I've put the volume per atom, effective hole mass and band gap of 7 crystals that contain aluminium into the table below. The figures come from optB86b-vdW calculations run in VASP. Just to be clear, the mean atomic masses are not computed results but are simply derived from the formulae.

```
crystal            volume per atom (Å³)  mean atomic mass (u)  hole mass (mₑ)  band gap (eV)
Zn2AlAgS4 (I-42m)                20.446                  49.2           0.566            1.8
Al3Ga3WO12 (R3)                   9.676                  35.0           2.253            3.0
AlGa2N3 (I-4m2)                  11.213                  34.7           0.465            2.4
GaAlN2 (P3m1)                    11.053                  31.2           0.658            2.8
ScAlN2 (P4/mmm)                  10.062                  25.0           0.288            0.7
AlBPN (P-6m2)                    15.481                  20.7           0.231            0.8
AlBN2 (P3m1)                      8.301                  16.5           0.830            4.2
```

The effective hole mass is largest for Al3Ga3WO12, at 2.253 mₑ, and smallest for AlBPN, at 0.231 mₑ. Broadly, the larger the band gap, the larger the effective hole mass, though the rule is not strict.

AlGa2N3 has a larger band gap than Zn2AlAgS4 (2.4 eV against 1.8 eV), but its effective hole mass, 0.465 mₑ, is smaller than that of Zn2AlAgS4, 0.566 mₑ. The 3 crystals that contain gallium have a mean effective hole mass of 1.125 mₑ, compared with 0.479 mₑ for the rest.